## Results for films that contain nitrogen: surface energy, density of states near the Fermi level and mean nearest-neighbour distance

Each of the 8 films that contain nitrogen in the table has been treated with r2SCAN in the unnamed plane-wave code, and the surface energy, density of states near the Fermi level and mean nearest-neighbour distance given there are the results of these calculations.

| crystal | crystal structure | film | surface energy (J/m²) | DOS within 0.2 eV of the Fermi level (states/eV per atom) | mean nearest-neighbour distance (Å) |
|---|---|---|---|---|---|
| NbWCN(11-20) | P3m1 | 4.4 Å | 3.491 | 0.738 | 2.08 |
| Hf3N2(11-20) | R-3m | 11.2 Å | 2.659 | 0.412 | 2.18 |
| Ti2N(100) | rutile | 14.9 Å | 3.031 | 0.707 | 2.05 |
| HfTi3N4(010) | C2/m | 7.6 Å | 2.971 | 0.481 | 2.02 |
| VMoN2(11-20) | P-6m2 | 5.6 Å | 2.498 | 0.609 | 1.97 |
| WMoN2(11-20) | P3m1 | 8.7 Å | 1.293 | 0.525 | 1.98 |
| LaNiBN(001) | P4/nmm | 14.7 Å | 0.946 | 0.522 | 1.91 |
| Ti2CN(11-20) | R-3m | 4.5 Å | 3.605 | 0.380 | 2.08 |

At the upper end of the mean nearest-neighbour distance values stands Hf3N2(11-20) with 2.18 Å. The lower end is held by LaNiBN(001), with 1.91 Å. A higher surface energy generally goes along with a larger mean nearest-neighbour distance in this table. Counter to this trend, the surface energy of Ti2N(100) (3.031 J/m²) is higher than that of Hf3N2(11-20) (2.659 J/m²), and yet the mean nearest-neighbour distance of Ti2N(100) (2.05 Å) is smaller than that of Hf3N2(11-20) (2.18 Å).